## Formation energy, density of states near the Fermi level and volume per atom computed for a set of crystals that contain zirconium

Below are the calculated formation energy, density of states near the Fermi level and volume per atom of 15 crystals that contain zirconium. The calculations used r2SCAN as implemented in the unnamed code. The mean atomic mass depends only on the formula of a crystal and is therefore not part of the calculated results.

| crystal | structure | mean atomic mass (u) | formation energy (eV/atom) | DOS within 0.2 eV of the Fermi level (states/eV per atom) | volume per atom (Å³) |
|---|---|---|---|---|---|
| Sc3ZrN4 | Pm-3m | 35 | -2.18 | 0.1 | 11.5 |
| ZrTi2N3 | I4/mmm | 38 | -1.89 | 0.4 | 10.5 |
| ZrAlSiC | P4/mmm | 40 | 0.21 | 0.5 | 15.8 |
| ZrNb2CN2 | Imm2 | 53 | -1.25 | 0.3 | 11.4 |
| ZrTi5 | P-62m | 55 | 0.03 | 1.0 | 18.3 |
| Zr3Al2MoN2 | P3m1 | 56 | -0.95 | 0.4 | 15.5 |
| Zr3C2 | P-3m1 | 60 | -0.90 | 0.5 | 15.7 |
| Zr3HfCN3 | Pm-3m | 63 | -1.74 | 0.3 | 12.2 |
| ZrMoC | I4_1md | 66 | -0.37 | 0.5 | 14.8 |
| ZrTiGe | P-62m | 71 | -0.83 | 0.6 | 18.1 |
| ZrHfSi2 | P2_1/m | 81 | -0.92 | 0.2 | 17.3 |
| Zr2W2C3 | R3m | 84 | -0.55 | 0.4 | 12.7 |
| LiZrTa | P6_3/mmc | 93 | 0.40 | 1.4 | 18.1 |
| ZrTe | WC type | 109 | -1.05 | 0.1 | 24.3 |
| ZrPdTe4 | P-3m1 | 118 | -0.68 | 0.3 | 29.3 |

The volume per atom ranges from 10.5 Å³ for ZrTi2N3 to 29.3 Å³ for ZrPdTe4. On the whole, volume per atom and mean atomic mass rise together in this table: where the volume per atom is larger, the mean atomic mass is mostly higher too. A departure from this pattern is seen for ZrTi5 and Zr2W2C3. Their volumes per atom are 18.3 Å³ and 12.7 Å³, so ZrTi5 has the larger volume per atom, but the mean atomic masses are 55 u and 84 u, so the mean atomic mass of ZrTi5 is lower. Likewise, ZrAlSiC has the larger volume per atom when set against Zr3HfCN3, at 15.8 Å³ versus 12.2 Å³, while its mean atomic mass, at 40 u, is lower than the 63 u of Zr3HfCN3. With volumes per atom of 18.3 Å³ and 18.1 Å³, ZrTi5 and LiZrTa are almost alike in this respect, but the mean atomic mass is 55 u for ZrTi5 and 93 u for LiZrTa.